I ran PBEsol calculations in the unnamed code for 10 crystals that contain palladium, and the table below gives the electron–phonon coupling constants that came out of them. The mean atomic mass in the table is not a result of the calculations but follows directly from the formula.

| crystal | mean atomic mass (u) | electron–phonon coupling λ |
|---|---|---|
| PdRhO2 (R-3m) | 60 | 0.10 |
| Au3Pd (I4/mmm) | 174 | 0.11 |
| Au3Pd (Cu3Au type) | 174 | 0.11 |
| InPd5 (R32) | 108 | 0.14 |
| AlPd (P2_13) | 67 | 0.20 |
| In4NiPd (P4/mmm) | 104 | 0.29 |
| AuPdSn2 (P-3m1) | 135 | 0.46 |
| NiPdSi4 (P4/mmm) | 46 | 0.48 |
| Ta3Pd2 (I4/mmm) | 151 | 0.49 |
| PdSe (NiAs type) | 93 | 0.85 |

Between the mean atomic mass and the electron–phonon coupling constant I can see no clear relation in this table. PdSe comes out with the largest electron–phonon coupling constant in the table (0.85), and PdRhO2 with the smallest electron–phonon coupling constant (0.10).